# Calculated minimum optical phonon frequency and mean nearest-neighbour distance for crystals that contain selenium

Table of minimum optical phonon frequency and mean nearest-neighbour distance, calculated with PBE in Quantum ESPRESSO 7.5, covering 9 crystals that contain selenium.

```
crystal	structure	min. optical phonon at Γ (cm⁻¹)	mean nearest-neighbour distance (Å)
ZnGa2Se4	I-4	77.20	2.461
AlGaIn2Se6	P-6m2	-120.10	2.605
KNbSe3	R3m	39.75	2.648
InAuTeSe	P3m1	18.28	2.674
MgPb2SeS2	Immm	37.99	2.828
BaMgSe2	R-3m	89.35	2.965
CdPbTeSe	R3m	40.91	3.007
Pb2TeSe	P3m1	29.55	3.024
Pb2SeS	R-3m	32.17	3.035
```

Sorting by mean nearest-neighbour distance does not put the minimum optical phonon frequency in any recognisable order. Range of mean nearest-neighbour distance: from 2.461 Å for ZnGa2Se4 up to 3.035 Å for Pb2SeS.

Frequencies listed as negative are imaginary. Where they occur, the structure is not stable in this form.